Take 7 films that contain titanium. Their minimum direct gap and mean nearest-neighbour distance were worked out with r2SCAN in the unnamed plane-wave code, and that is what the table shows.

```
crystal          crystal structure                     film  minimum direct gap (eV)  mean nearest-neighbour distance (Å)
TiNiGe(110)           half-Heusler                    9.9 Å                      0.3                               2.3755
TiS2(010)                   Pca2_1                   11.8 Å                      0.5                               2.3195
SrCaTi2O6(100)               I-42m                    8.1 Å                      2.9                               1.9840
Hf2Ti2TeO7(100)                  –  12 Å, Te at the surface                      0.6                               1.9726
HfTiO4(001)                   P2/c                    7.7 Å                      2.7                               1.9372
TiZnO3(010)                 Pna2_1                   10.2 Å                      3.1                               1.8833
TiO2(100)                     Pbcn                   11.3 Å                      2.9                               1.8460
```

On the whole, the larger the minimum direct gap, the smaller the mean nearest-neighbour distance, as a rule rather than without fail. Compare SrCaTi2O6(100) with HfTiO4(001). The minimum direct gap is larger for SrCaTi2O6(100) (2.9 eV against 2.7 eV), but the mean nearest-neighbour distance of SrCaTi2O6(100) is larger (1.9840 Å against 1.9372 Å). Of all the crystals here, the mean nearest-neighbour distance is largest for TiNiGe(110) (2.3755 Å) and smallest for TiO2(100) (1.8460 Å).